The table lists the distance to the site's neighbours, change in volume per atom and density of states near the Fermi level of 20 point defects in crystals that contain molybdenum, calculated with r2SCAN in the unnamed plane-wave code.

| crystal | crystal structure | defect | mean distance to neighbours (Å) | change in volume (%) | DOS within 0.4 eV of the Fermi level (states/eV per atom) |
|---|---|---|---|---|---|
| TaNbMo4P6 | Cm | Sb-doped, cell of 24 atoms | 2.6563 | 2.958 | 0.423 |
| Ti3Al2Mo3C4 | P3m1 | 25% Sn | 2.9834 | 1.976 | 0.442 |
| Mo5Ge3 | I4/mcm | 8.33% In | 2.7375 | 1.638 | 0.580 |
| CrMo3N4 | P-6m2 | Cu-doped, cell of 32 atoms | 2.1511 | 1.270 | 0.440 |
| W2MoSi4Ge2 | Imm2 | As-doped, cell of 27 atoms | 2.6811 | 0.948 | 0.164 |
| MoSi2 | I4/mmm | Ge-doped, cell of 27 atoms | 2.6402 | 0.695 | 0.096 |
| RuMo | WC type | Nb-doped, cell of 36 atoms | 2.7700 | 0.427 | 0.914 |
| W3MoSi8 | Cmmm | Al-doped, cell of 36 atoms | 2.6363 | 0.384 | 0.134 |
| HfMoC2 | P-3m1 | Zr-doped, cell of 36 atoms | 2.3470 | 0.214 | 0.338 |
| BaMoO3 | cubic perovskite | Cs-doped, cell of 40 atoms | 2.9136 | 0.105 | 0.374 |
| Mo | bcc | 12.5% W | 2.7302 | 0.104 | 0.536 |
| NiMoP2 | P6_3/mmc | W-doped, cell of 32 atoms | 2.5420 | 0.041 | 0.298 |
| K2RuMoO6 | P4/mmm | Ga-doped, cell of 40 atoms | 1.9989 | 0.012 | 0.304 |
| MoSiGe | Pmn2_1 | 12.5% Al | 2.7281 | -0.070 | 0.167 |
| W3Mo2 | I4/mmm | Ti-doped, cell of 25 atoms | 2.7432 | -0.184 | 0.432 |
| MoB2 | P6_3/mmc | 3.12% C | 1.6873 | -0.304 | 0.291 |
| Al10WMo | P312 | Si-doped, cell of 48 atoms | 2.7621 | -0.353 | 0.191 |
| Al5Mo | P6_322 | 12.5% Mn | 2.7361 | -0.854 | 0.208 |
| Ir3Mo | P6_3/mmc | Co-doped, cell of 24 atoms | 2.6960 | -1.008 | 0.636 |
| MgMnMo2N4 | P-3m1 | 25% C | 2.1316 | -1.349 | 0.164 |

Within this set of crystals, the change in volume per atom showed no clear dependence on the density of states near the Fermi level. The calculations placed Sb-doped TaNbMo4P6 at the top of the range in change in volume per atom, with 2.958 %, and MgMnMo2N4 with 25% C at the bottom, with -1.349 %.